## Computed mean nearest-neighbour distance and formation energy for a set of crystals that contain gold

Using SevenNet at the SevenNet-0 level, we have calculated the mean nearest-neighbour distance and formation energy of 17 crystals that contain gold. The results are collected in the table below. The mean atomic mass listed in the table is obtained from the composition alone and not from the calculations.

| crystal | mean atomic mass (u) | mean nearest-neighbour distance (Å) | formation energy (eV/atom) |
|---|---|---|---|
| AgAu2Bi (F-43m) | 177.7 | 3.015 | 0.08 |
| Gd2AuSb4 (P-4m2) | 142.6 | 2.982 | −0.74 |
| InAuSb (P4/nmm) | 144.5 | 2.931 | −0.12 |
| K2YAuCl6 (Fm-3m) | 57.7 | 2.876 | −1.73 |
| AuPt (R-3m) | 196.0 | 2.847 | 0.05 |
| TiAu2 (I4/mmm) | 147.3 | 2.807 | −0.46 |
| YAuGe (P6_3mc) | 119.5 | 2.781 | −0.86 |
| SrMnAuAs2 (I-4m2) | 97.9 | 2.780 | −0.53 |
| Li2GaAu (F-43m) | 70.1 | 2.710 | −0.50 |
| CuAuSn2 (Pmma) | 124.5 | 2.709 | −0.10 |
| CoCuAuSn (Pmmm) | 109.5 | 2.702 | 0.10 |
| CuAuSn2 (Imm2) | 124.5 | 2.697 | −0.11 |
| K2GaAuCl6 (Fm-3m) | 55.8 | 2.690 | −1.26 |
| Fe2Ni2AuPt3 (Pmm2) | 126.4 | 2.590 | −0.04 |
| ScAuSe2 (R-3m) | 100.0 | 2.509 | −1.09 |
| Li4CuAgAu2O4 (Fmm2) | 54.8 | 1.982 | −1.06 |
| AuAsO3 (C2/c) | 64.0 | 1.783 | −0.73 |

Values of the formation energy range from −1.73 eV/atom for K2YAuCl6 to 0.10 eV/atom for CoCuAuSn. On the whole, the data show a positive tendency, with a higher mean atomic mass mostly found alongside a higher formation energy. One exception is CoCuAuSn relative to TiAu2. The formation energy is 0.10 eV/atom for CoCuAuSn and −0.46 eV/atom for TiAu2, but the mean atomic mass of CoCuAuSn, 109.5 u, is lower than the 147.3 u of TiAu2. The formation energy of Gd2AuSb4 (−0.74 eV/atom) is very close to that of AuAsO3 (−0.73 eV/atom), whereas their mean atomic masses are distinctly different, at 142.6 u and 64.0 u respectively. It should be borne in mind that such calculations cannot show whether every crystal considered here can be made, and some are purely hypothetical.